## Screening of crystals of space group I-43d by bulk modulus, shear modulus and elastic constant C44

We ran MACE-MPA-0 calculations in MACE 0.3.16 for 7 crystals of space group I-43d. The table gives the resulting bulk modulus, shear modulus and elastic constant C44 for each of them.

```
crystal    bulk modulus (GPa)  shear modulus (GPa)  C44 (GPa)
Ge3N4                  180.36                   90     125.98
Sn3N4                  111.34                   40      65.49
Si3N4                  259.39                  153     213.16
Zr3N4                   64.89                   10      27.23
La3Pd3As4               69.17                   16      15.47
La4Sn3                  37.46                   24      18.53
In4Si3O12               72.78                   34      30.16
```

The highest bulk modulus belongs to Si3N4 and the lowest bulk modulus to La4Sn3, with 259.39 GPa and 37.46 GPa respectively. The bulk modulus and the shear modulus follow each other fairly well. A higher bulk modulus usually means a higher shear modulus. An exception to this trend shows up with Zr3N4 and La4Sn3. Although Zr3N4 has the higher bulk modulus of the two (64.89 GPa against 37.46 GPa), its shear modulus is lower, at 10 GPa against 24 GPa. Of all the crystals, 4 contain nitrogen. Their mean bulk modulus is 154.00 GPa, against 59.80 GPa for the remaining ones.